Table of Fermi velocity and density of states near the Fermi level for crystals of space group Amm2

This table gives Fermi velocity and density of states near the Fermi level for 11 crystals of space group Amm2. The values are not measured. They were calculated with PBE, using FLEUR MaX-R8.1. Before these calculations, the structures had been relaxed with PBEsol, which is a different method. The mean atomic mass follows from the chemical formula alone, so it is not a calculated result.

| crystal | mean Fermi velocity (×10⁵ m/s) | DOS within 0.2 eV of the Fermi level (states/eV per atom) | mean atomic mass (u) |
|---|---|---|---|
| SnPbSbCl | 7.0 | 0.328 | 120.8 |
| CaCdSn2 | 6.9 | 0.391 | 97.5 |
| BaCdPb2 | 5.8 | 0.416 | 166.0 |
| MnWC2 | 3.9 | 0.438 | 65.7 |
| BaCdSn2 | 6.0 | 0.441 | 121.8 |
| Ca2AgPb | 4.4 | 0.461 | 98.8 |
| Sc2SiGe | 4.4 | 0.503 | 47.7 |
| CdCoB2 | 3.0 | 0.545 | 48.2 |
| ScNbGe2 | 3.6 | 0.577 | 70.8 |
| La2AuPt | 4.6 | 0.823 | 167.5 |
| Hf2NiCu | 2.2 | 0.972 | 119.8 |

The highest Fermi velocity in the table belongs to SnPbSbCl (7.0 ×10⁵ m/s), and the lowest to Hf2NiCu (2.2 ×10⁵ m/s). As a rule of thumb for this table, the higher the Fermi velocity, the lower the density of states near the Fermi level. Not every pair of crystals follows it. The tendency does not hold for La2AuPt and MnWC2. For La2AuPt, the Fermi velocity is 4.6 ×10⁵ m/s and the density of states near the Fermi level is 0.823 states/eV per atom. For MnWC2, they are 3.9 ×10⁵ m/s and 0.438 states/eV per atom. So La2AuPt has the higher Fermi velocity but the higher density of states near the Fermi level. Averaged over the 3 crystals that contain tin, the Fermi velocity is 6.6 ×10⁵ m/s. Averaged over the rest, it is 4.0 ×10⁵ m/s.